# Minimum direct gap and formation energy for a set of crystals of four elements

We have now completed PBEsol calculations in GPAW for 12 crystals of four elements, and the table below gives the resulting minimum direct gap and formation energy for each of them.

| crystal | structure | minimum direct gap (eV) | formation energy (eV/atom) |
|---|---|---|---|
| Al4In4Sb5As3 | Pmm2 | 0.2 | -0.16 |
| Na4Mn4As3P | P4mm | 0.3 | -0.37 |
| GaCd2AuS4 | I-42m | 0.3 | -0.51 |
| Na3AuH4O4 | Cm | 0.2 | -1.04 |
| NaLiY2S4 | Cm | 1.7 | -1.89 |
| In2SiSnO7 | Cm | 2.1 | -1.91 |
| Ti2SiSnO8 | Imm2 | 1.6 | -2.59 |
| HfCdSi2O7 | C2 | 3.8 | -2.70 |
| BaZrB2O6 | R-3 | 4.3 | -2.99 |
| Sr2ScNbO6 | Amm2 | 1.7 | -3.16 |
| Ba3HfTi2O9 | P4mm | 1.9 | -3.24 |
| SrCaZr2O6 | Fm-3m | 3.3 | -3.27 |

Taking the mean minimum direct gap separately, we obtain 2.4 eV for the 8 crystals that contain oxygen and 0.6 eV for all others. There is a general tendency for the minimum direct gap to be smaller where the formation energy is higher, even if not every crystal follows it. Against this trend, HfCdSi2O7 combines a higher formation energy than Ba3HfTi2O9 (-2.70 eV/atom versus -3.24 eV/atom) with a minimum direct gap that is larger (3.8 eV versus 1.9 eV).